Below are calculated values of the density, mean nearest-neighbour distance and effective electron mass for 10 crystals of three elements, obtained with r2SCAN in VASP. The mean atomic mass needs no calculation, as it follows from the formula alone.

| crystal | density (g/cm³) | mean atomic mass (u) | mean nearest-neighbour distance (Å) | electron mass (mₑ) |
|---|---|---|---|---|
| SiSn3O8 (P3m1) | 2.81 | 42.7 | 1.78 | 0.40 |
| HfGeO4 (P321) | 4.09 | 52.5 | 1.82 | 0.62 |
| YGaO3 (C2/m) | 5.49 | 41.3 | 2.01 | 0.41 |
| Cs2SiF6 (Fm-3m) | 3.89 | 45.3 | 2.03 | 0.52 |
| K2Zn6O7 (P4_2/mnm) | 4.94 | 38.8 | 2.04 | 0.27 |
| AlBP2 (P3m1) | 2.59 | 24.9 | 2.09 | 0.41 |
| Sc2AlN3 (Immm) | 4.20 | 26.5 | 2.13 | 0.34 |
| Ga5InP6 (P3m1) | 4.25 | 54.1 | 2.37 | 0.20 |
| AlCuTe2 (I-42d) | 5.24 | 86.4 | 2.60 | 0.14 |
| KLi3Br4 (Pm-3m) | 3.07 | 47.4 | 2.95 | 0.39 |

The largest mean nearest-neighbour distance in the table belongs to KLi3Br4, at 2.95 Å, while SiSn3O8 has the smallest, at 1.78 Å. As a rule, though not in every case, the crystals with a larger effective electron mass are those with a smaller mean nearest-neighbour distance. Cs2SiF6 and SiSn3O8 run against this tendency. Although the effective electron mass of Cs2SiF6 is larger, 0.52 mₑ as against 0.40 mₑ, its mean nearest-neighbour distance (2.03 Å) is larger than that of SiSn3O8 (1.78 Å).